Calculated values of gap between filled and empty levels, outward shift of the neighbours and maximum shift of a host atom for 11 point defects in crystals that contain molybdenum follow. All runs used PBE+D3(BJ) in VASP.

| crystal | crystal structure | defect | gap between filled and empty levels (eV) | mean outward shift of neighbours (Å) | max. shift of a host atom (Å) |
|---|---|---|---|---|---|
| W3MoSe6S2 | P3m1 | Mo-on-W antisite (site 3 of 3), cell of 36 atoms | 0.606 | −0.002 | 0.01 |
| WMoTe2S2 | P-6m2 | Te vacancy, cell of 23 atoms | 0.000 | −0.092 | 0.13 |
| WMo3Se5S3 | P3m1 | S-on-Se antisite (site 5 of 5), cell of 36 atoms | 0.438 | −0.035 | 0.04 |
| Mo2TeSe2S | P3m1 | Te-on-S antisite, +1.6% biaxial strain in the (0001) plane, cell of 24 atoms | 0.363 | 0.080 | 0.08 |
| W3MoSe4S4 | P3m1 | Se vacancy (site 2 of 4), cell of 35 atoms | 0.265 | −0.061 | 0.07 |
| MoTeS | P3m1 | S-on-Te antisite (site 4 of 4), cell of 36 atoms | 0.000 | −0.075 | 0.08 |
| W3MoSe2S6 | P3m1 | W vacancy (site 2 of 3), cell of 35 atoms | 0.000 | −0.034 | 0.13 |
| W2Mo2SeS7 | Pm | Se-on-S antisite (site 6 of 7), cell of 24 atoms | 0.795 | 0.028 | 0.03 |
| WMo3Se2S6 | Cm | S vacancy (site 3 of 6), cell of 23 atoms | 0.173 | −0.025 | 0.04 |
| MoS2 | R3m | S vacancy (site 1 of 2), +1.5% biaxial strain in the (0001) plane, cell of 35 atoms | 0.212 | −0.008 | 0.08 |
| W2Mo2TeSe7 | P3m1 | Se-on-Mo antisite (next to 6 Se), cell of 36 atoms | 0.000 | 0.153 | 0.21 |

Mean gap between filled and empty levels: 0.091 eV for the 4 crystals that contain tellurium, 0.356 eV for the rest. The gap between filled and empty levels tends to be smaller where the maximum shift of a host atom is larger. One exception: the Te-on-S antisite in Mo2TeSe2S has a larger maximum shift of a host atom than the S vacancy in WMo3Se2S6 (0.08 Å against 0.04 Å), while its gap between filled and empty levels is larger (0.363 eV against 0.173 eV).